Density and lattice parameter a of crystals with the fluorite structure

We calculated density and lattice parameter a for 8 crystals with the fluorite structure with PBEsol+D3(BJ). VASP was used for all runs. The results are listed below.

```
crystal  density (g/cm³)  a (Å)
MgH2                1.72  4.665
LuH2                9.90  4.914
HfO2               11.20  4.997
SnO2                7.71  5.064
PbO2               10.67  5.301
NiSi2               5.01  5.341
PbF2                8.11  5.857
SrCl2               3.29  6.840
```

In this table the density and the lattice parameter a show no clear relation. For SrCl2 the lattice parameter a is 6.840 Å, the largest value here. For MgH2 it is 4.665 Å, the smallest value.